Calculated values only: formation energy, density and mean nearest-neighbour distance of 12 crystals of four elements, obtained with SevenNet 0.13.0 at the SevenNet-l3i5 level. No calculation lies behind the mean atomic mass. It is fixed by the composition in the formula.

\begin{tabular}{lrrrrr}
\hline
crystal & structure & formation energy (eV/atom) & density (g/cm³) & mean atomic mass (u) & mean nearest-neighbour distance (Å) \\
\hline
HfTiNb2O8 & Pmm2 & -2.742 & 6.83 & 45 & 2.006 \\
KLiTa2O6 & Cmmm & -2.615 & 6.58 & 50 & 2.141 \\
BaAu2PbO4 & C2/m & -1.080 & 8.28 & 100 & 2.128 \\
Sc2CoSiN4 & P-6m2 & -0.824 & 4.28 & 29 & 1.920 \\
Al3InAsN3 & Pm & -0.645 & 4.54 & 39 & 1.983 \\
AlWSe2S2 & Cmmm & -0.426 & 5.70 & 72 & 2.405 \\
Y2Mn2AlSb & Amm2 & -0.362 & 5.60 & 73 & 2.766 \\
BaCaMn2Bi4 & P4mm & -0.295 & 7.77 & 140 & 3.074 \\
Zr3Hf3AlSn & R-3 & -0.282 & 9.33 & 119 & 2.830 \\
TiCo3Ru3Mo & Pm & -0.151 & 9.95 & 78 & 2.549 \\
GaBSbAs & P3m1 & 0.143 & 5.82 & 69 & 2.283 \\
Mn3GaCo3Pb & P4mm & 0.172 & 9.68 & 77 & 2.487 \\
\hline
\end{tabular}

In general, density and mean atomic mass go up together here, with a few departures. Not every pair fits. HfTiNb2O8 has 6.83 g/cm³ for the density and Y2Mn2AlSb has 5.60 g/cm³, but the mean atomic mass of HfTiNb2O8 (45 u) is lower than that of Y2Mn2AlSb (73 u). Why Y2Mn2AlSb is less dense than HfTiNb2O8 despite heavier atoms: more room per atom. Each atom takes 21.572 Å³ in Y2Mn2AlSb and 10.951 Å³ in HfTiNb2O8. With density equal to mean atomic mass over volume per atom, this is the reason.